# Computed isotopically pure lattice thermal conductivity at 300 K, volume per atom and density for crystals of three elements

Here are 9 crystals of three elements, each with its isotopically pure lattice thermal conductivity at 300 K, volume per atom and density as calculated with r2SCAN in the unnamed code.

| crystal | lattice thermal conductivity at 300 K, single isotopes (W/(m K)) | volume per atom (Å³) | density (g/cm³) |
|---|---|---|---|
| In4Sb3P (P-43m) | 11.6 | 32.64 | 5.44 |
| AlIn2Sb3 (Imm2) | 13.7 | 33.12 | 5.20 |
| LiIO3 (P6_3) | 2.2 | 13.36 | 4.52 |
| ScPO4 (I4_1/amd) | 17.3 | 10.49 | 3.69 |
| ZnSnSb2 (I-42d) | 13.0 | 31.55 | 5.63 |
| NaIO3 (P6_3) | 1.7 | 16.61 | 3.96 |
| In4SbP3 (P-43m) | 20.4 | 27.94 | 5.01 |
| KNbO3 (R3m) | 9.0 | 13.01 | 4.59 |
| AlIn2As3 (Imm2) | 18.6 | 26.43 | 5.04 |

By isotopically pure lattice thermal conductivity at 300 K, In4SbP3 comes out on top with 20.4 W/(m K) and NaIO3 at the bottom with 1.7 W/(m K). The density and the isotopically pure lattice thermal conductivity at 300 K show no clear relation in this table. The 4 crystals that contain oxygen have a mean isotopically pure lattice thermal conductivity at 300 K of 7.5 W/(m K), the rest one of 15.5 W/(m K).